This report covers 12 crystals of space group R3m. Their elastic constant C12, elastic constant C11 and mean nearest-neighbour distance were obtained from LDA calculations carried out in CP2K 2026.2 and are given in the following table.

```
crystal     C12 (GPa)  C11 (GPa)  mean nearest-neighbour distance (Å)
BP             114.41      425.9                                1.836
Si6SnC          63.29      197.0                                2.142
AlBSbAs         41.61      170.9                                2.211
AlGaSbAs        38.92      122.4                                2.493
Al3GaBiAs3      43.91      116.7                                2.468
AlInSbN         60.42      106.1                                2.135
GaSe            27.32      104.1                                2.428
InTlSe3         42.34      100.3                                2.735
ScGeBiTe4       23.06       84.9                                2.911
GaInSe2         24.72       84.5                                2.538
LaYGeI2         19.70       69.6                                3.021
In2PBr          24.15       57.1                                2.674
```

The values of elastic constant C12 are bounded by those of BP and LaYGeI2, at 114.41 GPa and 19.70 GPa respectively. In general, the larger the mean nearest-neighbour distance, the lower the elastic constant C12, with some exceptions. The comparison of InTlSe3 with GaSe runs against this tendency. Although the mean nearest-neighbour distance of InTlSe3 is larger, at 2.735 Å compared with 2.428 Å, its elastic constant C12 of 42.34 GPa is higher than the 27.32 GPa of GaSe. Likewise, Al3GaBiAs3 has a larger mean nearest-neighbour distance than AlBSbAs (2.468 Å and 2.211 Å, respectively), while the elastic constant C12 of Al3GaBiAs3, 43.91 GPa, is higher than the value of 41.61 GPa found for AlBSbAs.